Crystals of two elements: calculated formation energy and mean nearest-neighbour distance

In the following table you will find 12 crystals of two elements together with their formation energy and mean nearest-neighbour distance. All of these numbers were calculated with SevenNet-l3i5 in SevenNet.

| crystal | formation energy (eV/atom) | mean nearest-neighbour distance (Å) |
|---|---|---|
| GeO2 (P6_222) | −1.56 | 1.749 |
| Ga7Pd3 (Im-3m) | −0.45 | 2.612 |
| Ti2Co (I4/mmm) | −0.37 | 2.595 |
| Ga3Co (P4_2/mnm) | −0.28 | 2.376 |
| Al2Cu (CdI2 type) | −0.08 | 2.611 |
| BeH2 (P3_121) | −0.04 | 1.433 |
| Co5Pd (P4/mmm) | −0.01 | 2.492 |
| FeTe (NiAs type) | 0.00 | 2.607 |
| IrRu (R-3m) | 0.02 | 2.719 |
| In3Cu (R-3m) | 0.07 | 2.866 |
| Rh3Ru5 (Im-3m) | 0.21 | 2.630 |
| TaAl2 (fluorite) | 0.61 | 2.716 |

I find the largest mean nearest-neighbour distance for In3Cu, 2.866 Å, and the smallest for BeH2, 1.433 Å. Crystals with a higher formation energy mostly have a larger mean nearest-neighbour distance as well. BeH2 and Ga7Pd3 go against this: with −0.04 eV/atom against −0.45 eV/atom, BeH2 has the higher formation energy, while its mean nearest-neighbour distance (1.433 Å) is smaller than that of Ga7Pd3 (2.612 Å).